Debye temperature, bulk modulus, volume per atom and Poisson's ratio of crystals that contain niobium

Table of Debye temperature, bulk modulus, volume per atom and Poisson's ratio, calculated with MACE-MPA-0 in MACE 0.3.16, covering 9 crystals that contain niobium.

| crystal | elastic Debye temperature (K) | bulk modulus (GPa) | volume per atom (Å³) | Poisson's ratio |
|---|---|---|---|---|
| NbMo (P4/mmm) | 335.9 | 248.30 | 16.923 | 0.39 |
| NbO2 (rutile) | 521.3 | 230.06 | 12.227 | 0.36 |
| NbAs2 (I4/mmm) | 431.9 | 170.86 | 16.933 | 0.28 |
| HfNbO4 (P-42_1m) | 451.5 | 197.45 | 12.582 | 0.34 |
| NbMoAs4 (P2/m) | 421.8 | 152.59 | 17.555 | 0.27 |
| Y2TaNbO8 (P1) | 474.9 | 145.04 | 12.401 | 0.29 |
| ZrNbCrN3 (Imm2) | 478.6 | 219.78 | 10.740 | 0.35 |
| NbW3 (P4/mmm) | 366.8 | 329.15 | 16.513 | 0.33 |
| TaNb3O8 (Pmmm) | 478.0 | 228.51 | 12.192 | 0.36 |

Range of bulk modulus: from 145.04 GPa for Y2TaNbO8 up to 329.15 GPa for NbW3. Where the Poisson's ratio is higher, the bulk modulus tends to be higher as well. Against the trend, TaNb3O8 has a bulk modulus of 228.51 GPa, lower than the 329.15 GPa of NbW3, even though its Poisson's ratio of 0.36 is higher than the 0.33 of NbW3.